**Crystals that contain tellurium: minimum direct gaps**

The table below lists the minimum direct gaps of 8 crystals that contain tellurium, calculated with mBJ in VASP. The calculations start from structures that had been relaxed beforehand with r2SCAN. The mean atomic mass follows from the formula, so it is not a calculated result.

| crystal | mean atomic mass (u) | minimum direct gap (eV) |
|---|---|---|
| GaIn3Te2Se2 (F222) | 103.42 | 0.392 |
| ReTeS (F-43m) | 115.29 | 0.828 |
| Ge2PbTe2Se (Cm) | 114.44 | 0.900 |
| Cd4Te2SeS (Pmm2) | 101.98 | 1.633 |
| Zn2AlAgTe4 (I-42m) | 97.00 | 2.088 |
| LiInTe2 (I-42d) | 94.24 | 2.172 |
| K2Te (antifluorite) | 68.60 | 3.981 |
| Mg6WTeO12 (R-3) | 32.46 | 4.631 |

Crystals with a larger minimum direct gap mostly have a lower mean atomic mass. For ReTeS (minimum direct gap 0.828 eV, mean atomic mass 115.29 u) and GaIn3Te2Se2 (minimum direct gap 0.392 eV, mean atomic mass 103.42 u), the tendency fails: the larger minimum direct gap belongs to ReTeS, yet its mean atomic mass is higher. The minimum direct gap ranges from 0.392 eV for GaIn3Te2Se2 to 4.631 eV for Mg6WTeO12.